### Table of elastic constant C12, lattice parameter a and minimum optical phonon frequency for crystals of space group Pm-3m that contain carbon

PET-OMat-S calculations in UPET supply the elastic constant C12, lattice parameter a and minimum optical phonon frequency for the 10 crystals of space group Pm-3m that contain carbon of this table.

\begin{tabular}{lrrr}
\hline
crystal & C12 (GPa) & a (Å) & min. optical phonon at Γ (cm⁻¹) \\
\hline
AlFe3C & 100.05 & 3.73 & 177.3 \\
GaFe3C & 92.41 & 3.74 & 157.0 \\
Fe4C & 143.63 & 3.76 & 138.6 \\
InFe3C & 53.03 & 3.85 & 157.1 \\
Fe3HgC & 114.86 & 3.90 & 126.9 \\
Ru3GaC & 118.36 & 4.02 & -38.2 \\
V4C3N & 129.49 & 4.15 & 124.9 \\
Ti3CdC & 64.82 & 4.24 & 154.6 \\
Nb4CN3 & 128.96 & 4.47 & -241.1 \\
Ca3SeC & 12.03 & 4.95 & -30.7 \\
\hline
\end{tabular}

The highest minimum optical phonon frequency is found for AlFe3C and the lowest for Nb4CN3, with 177.3 cm⁻¹ and -241.1 cm⁻¹. In most cases, a crystal with a higher minimum optical phonon frequency has a smaller lattice parameter a. Compared with Fe3HgC, Ti3CdC has the higher minimum optical phonon frequency (154.6 cm⁻¹ against 126.9 cm⁻¹) and still the larger lattice parameter a (4.24 Å against 3.90 Å). The minimum optical phonon frequency follows no single direction along AlFe3C 177.3 cm⁻¹, GaFe3C 157.0 cm⁻¹, InFe3C 157.1 cm⁻¹, where only one element changes down its group.

In the table of phonon frequencies, a negative value denotes an imaginary frequency. Such a mode shows that the structure is not stable in this form.